## Maximum zone-centre phonon frequency without LO shift, mean nearest-neighbour distance, bulk modulus and shear modulus of crystals that contain gallium

Listed below are the maximum zone-centre phonon frequency without LO shift, mean nearest-neighbour distance, bulk modulus and shear modulus of 9 crystals that contain gallium. All values were calculated with MACE-MPA-0 using MACE.

```
crystal      structure  max. phonon at Γ, no LO shift (cm⁻¹)  mean nearest-neighbour distance (Å)  bulk modulus (GPa)  shear modulus (GPa)
Al5Ga5As2C6       P3m1                                 707.4                               2.0637               117.3                38.30
GaIn2AsN2         Imm2                                 508.0                               2.1284                90.9                33.30
Ga4BSb2As3         R3m                                 449.1                               2.4366                62.6                30.98
AlGa4BAs6           Cm                                 426.8                               2.3645                69.2                33.23
AlGa4P5            I-4                                 414.5                               2.3830                83.2                41.81
AlGa2BAs4           Pm                                 403.5                               2.3106                69.9                33.62
Ga3InSb2P2          Pm                                 312.0                               2.5010                53.5                25.13
AlGa2Sb2As        P3m1                                 296.4                               2.5777                53.4                26.63
GaInSb2         P4/mmm                                 121.5                               2.9802                48.2                18.48
```

Where the bulk modulus is higher, the mean nearest-neighbour distance is usually smaller. An exception is AlGa4P5: its bulk modulus is higher than that of AlGa4BAs6 (83.2 GPa against 69.2 GPa), yet its mean nearest-neighbour distance is larger (2.3830 Å against 2.3645 Å). A mean nearest-neighbour distance of 2.9802 Å is calculated for GaInSb2, the largest value in the table. The smallest, 2.0637 Å, belongs to Al5Ga5As2C6.